Runs with PBEsol in VASP 6.6.1 give the longitudinal speed of sound, elastic constant C33 and elastic constant C44 of 7 crystals of space group I4_1md shown below.

| crystal | longitudinal speed of sound (km/s) | C33 (GPa) | C44 (GPa) |
|---|---|---|---|
| CaPdTe | 3.83 | 142 | 11 |
| Ga2TeSe2 | 3.00 | 40 | 18 |
| SrPdTe | 3.73 | 129 | 18 |
| BaPdTe | 3.60 | 119 | 21 |
| Al2TeS2 | 4.08 | 52 | 22 |
| TiMoC | 6.84 | 289 | 98 |
| MoP | 7.34 | 327 | 111 |

The elastic constant C44 ranges from 11 GPa for CaPdTe to 111 GPa for MoP. Sorting by elastic constant C44 roughly sorts by longitudinal speed of sound too: the higher the elastic constant C44, the higher the longitudinal speed of sound, on the whole. Exceptions exist, among them BaPdTe and CaPdTe. The elastic constant C44 of BaPdTe is higher (21 GPa versus 11 GPa), while its longitudinal speed of sound is lower (3.60 km/s versus 3.83 km/s).